For 11 crystals of space group C2/m that contain tin, the band gaps were calculated with PBE, using Quantum ESPRESSO 7.5, and the results are collected in the following table. All structures used here had been relaxed beforehand, with PBEsol. It should be kept in mind that the mean atomic mass depends only on the formula and is not a computed result.

```
crystal        band gap (eV)  mean atomic mass (u)
Si2GeSnO8              2.599                  31.3
Sr2HfSnO6              4.230                  56.8
SnPb3                  0.000                 185.1
Al3Sn                  0.000                  49.9
Hg3Sn                  0.000                 180.1
Si3SnO8                3.393                  27.6
LaTaSn2O6              1.563                  65.3
HfTiSn2S8              0.153                  60.0
Li3Sn2Bi2              0.000                  96.6
HfSi2Ge4SnO16          2.228                  37.5
In3Sn                  0.000                 115.8
```

On the whole, a higher mean atomic mass is accompanied by a smaller band gap, though some exceptions occur. Exceptions do occur. For LaTaSn2O6, a mean atomic mass of 65.3 u is found together with a band gap of 1.563 eV, and for Al3Sn, a mean atomic mass of 49.9 u together with a band gap of 0.000 eV. Thus LaTaSn2O6 has the higher mean atomic mass, but its band gap is larger. Averaged over the 5 crystals that contain oxygen, the band gap comes to 2.803 eV, against 0.025 eV for the crystals that do not.